Here are 6 crystals of space group P312 that contain nitrogen with their bulk modulus, lattice parameter a and shear modulus. The values were calculated with PET-OMat-S, using UPET.

| crystal | bulk modulus (GPa) | a (Å) | shear modulus (GPa) |
|---|---|---|---|
| VMoN2 | 333.05 | 4.8572 | 224.57 |
| TiMoN2 | 298.55 | 4.9574 | 181.93 |
| HfMoN2 | 286.46 | 5.1344 | 149.96 |
| Ta4CN | 275.74 | 5.3618 | 126.37 |
| ZrMoN2 | 267.52 | 5.1600 | 132.58 |
| Zr4Al2CN | 124.22 | 5.7041 | 84.62 |

Zr4Al2CN has the largest lattice parameter a in the table, at 5.7041 Å. The smallest lattice parameter a belongs to VMoN2, at 4.8572 Å. Here the lattice parameter a and the shear modulus put the crystals in precisely opposite orders. Take TiMoN2 4.9574 Å, ZrMoN2 5.1600 Å, HfMoN2 5.1344 Å. Only one element is replaced each time, by the next one down the same group, yet the lattice parameter a goes up at some steps and down at others.